Below are 8 crystals of space group C2/m that contain tungsten. For each one the table gives the minimum optical phonon frequency and longitudinal speed of sound, as calculated with PET-OMat-S in UPET.

```
crystal	min. optical phonon at Γ (cm⁻¹)	longitudinal speed of sound (km/s)
TaW2Mo2	125.2	5.159
TaW2Si6	124.4	6.539
HfNb2WO8	-65.1	6.462
Zr2NbWC4	95.8	7.468
NbW4	127.6	5.016
Ta4WMo3N8	59.1	6.920
W5Mo3N8	-77.3	6.966
CrW7	110.8	5.104
```

The highest longitudinal speed of sound in the table belongs to Zr2NbWC4 (7.468 km/s). The lowest longitudinal speed of sound belongs to NbW4 (5.016 km/s). On the whole, minimum optical phonon frequency and longitudinal speed of sound pull in opposite directions here: where the minimum optical phonon frequency is higher, the longitudinal speed of sound is usually lower.

Exceptions exist. For Zr2NbWC4, the minimum optical phonon frequency is 95.8 cm⁻¹ and the longitudinal speed of sound 7.468 km/s, for HfNb2WO8 they are -65.1 cm⁻¹ and 6.462 km/s, so the minimum optical phonon frequency of Zr2NbWC4 is higher while its longitudinal speed of sound is higher. Despite nearly matching minimum optical phonon frequency (125.2 cm⁻¹ for TaW2Mo2, 124.4 cm⁻¹ for TaW2Si6), the two differ clearly in longitudinal speed of sound, with 5.159 km/s and 6.539 km/s. The table lists phonon frequencies. Those with a minus sign are imaginary, so a structure that has one is not stable in this form. Calculations of this kind say nothing about whether all these crystals can be made. Some of them exist only as predictions.